**Comparing density and mean nearest-neighbour distance in crystals of space group P2/m that contain sulfur**

The table below collects the density and mean nearest-neighbour distance for 15 crystals of space group P2/m that contain sulfur, computed with PBE in VASP. As for the mean atomic mass, that's read straight off the formula rather than computed.

```
crystal       density (g/cm³)  mean atomic mass (u)  mean nearest-neighbour distance (Å)
Hg4Te2SeS                9.32                   146                               2.9144
Pb6Se5S                  7.82                   139                               3.0738
Pb6TeS5                  7.46                   128                               3.0158
MgSnPb4Se4S2             6.88                   113                               2.9202
Cd4Te2SeS                6.66                   102                               2.8878
MgSnPb4S6                6.38                    97                               2.8445
Zn4Te2SeS                6.22                    78                               2.6945
Ge4Te2SeS                5.64                    82                               2.8412
ZrHfNb2S8                5.20                    59                               2.5922
Ta2S5                    5.00                    75                               2.3918
Li2ScTaS4                4.52                    46                               2.5429
ZrCrAgS4                 4.35                    54                               2.4927
GaCdS2Cl                 3.89                    56                               2.4966
Li2ScNbS4                3.42                    35                               2.5511
NaCr2S4                  3.02                    36                               2.4527
```

On the whole, mean nearest-neighbour distance and density go up together, in the sense that crystals whose mean nearest-neighbour distance is larger mostly have a higher density. One exception is Li2ScNbS4 against Ta2S5: Li2ScNbS4 has the larger mean nearest-neighbour distance (2.5511 Å against 2.3918 Å), yet its density is lower, 3.42 g/cm³ against 5.00 g/cm³. If we look down the mean nearest-neighbour distance column, Pb6Se5S has the largest mean nearest-neighbour distance, 3.0738 Å, while Ta2S5 has the smallest mean nearest-neighbour distance, 2.3918 Å. Some of these crystals exist only on paper, and calculations of this kind cannot tell whether all of them can be made.